### Calculated volume per atom, formation energy and minimum direct gap for crystals that contain gallium

The volume per atom, formation energy and minimum direct gap of 7 crystals that contain gallium, calculated at the N12 level with VASP 6.6.1, are listed in the table.

| crystal | volume per atom (Å³) | formation energy (eV/atom) | minimum direct gap (eV) |
|---|---|---|---|
| AlGaInAs3 (P3m1) | 24.22 | -0.25 | 0.269 |
| GaAs (zinc blende) | 22.53 | -0.34 | 0.482 |
| GaAs (wurtzite) | 22.50 | -0.33 | 0.494 |
| Ga2In2AsP3 (Pmm2) | 22.97 | -0.27 | 0.843 |
| AlGaInN3 (P3m1) | 12.18 | -0.40 | 1.035 |
| Ga6AsN5 (P31m) | 12.69 | -0.30 | 1.244 |
| AlGaAu2O4 (R-3m) | 11.44 | -1.51 | 2.138 |

Among the crystals listed, AlGaInAs3 exhibits the largest volume per atom, at 24.22 Å³, while AlGaAu2O4 exhibits the smallest, at 11.44 Å³. A larger volume per atom is generally accompanied by a smaller minimum direct gap, although the trend is not strict. One counterexample is found in Ga2In2AsP3, whose volume per atom is larger than that of GaAs (zinc blende) (22.97 Å³ against 22.53 Å³) while its minimum direct gap is larger (0.843 eV against 0.482 eV).